Maximum zone-centre phonon frequency without LO shift and effective electron mass of crystals that contain cadmium

Let's start with the table. It has 10 crystals that contain cadmium, and the maximum zone-centre phonon frequency without LO shift and effective electron mass for each come from calculations with LDA in Quantum ESPRESSO 7.5.

```
crystal            max. phonon at Γ, no LO shift (cm⁻¹)  electron mass (mₑ)
BeCd2Te2Se (P3m1)                                 482.8               0.096
In2CdTe4 (I-4)                                    179.1               0.075
Na2CdSe2O6 (R-3m)                                 831.2               0.649
Ga2CdTe4 (I-4)                                    221.8               0.289
Be3CdSe3S (R3m)                                   543.9               0.734
ZnCd2HgS4 (P-4m2)                                 307.5               0.079
MgCd2Te2Se (P3m1)                                 251.6               0.088
Al2CdTe4 (I-4)                                    331.6               0.294
CdZnS2 (P-4m2)                                    317.4               0.136
ZrCdO3 (R-3)                                      647.3               0.529
```

So maximum zone-centre phonon frequency without LO shift and effective electron mass tend to rise together, and a higher maximum zone-centre phonon frequency without LO shift generally means a larger effective electron mass. Against the trend, BeCd2Te2Se has a higher maximum zone-centre phonon frequency without LO shift than Ga2CdTe4, 482.8 cm⁻¹ against 221.8 cm⁻¹, and an effective electron mass that is smaller, 0.096 mₑ against 0.289 mₑ.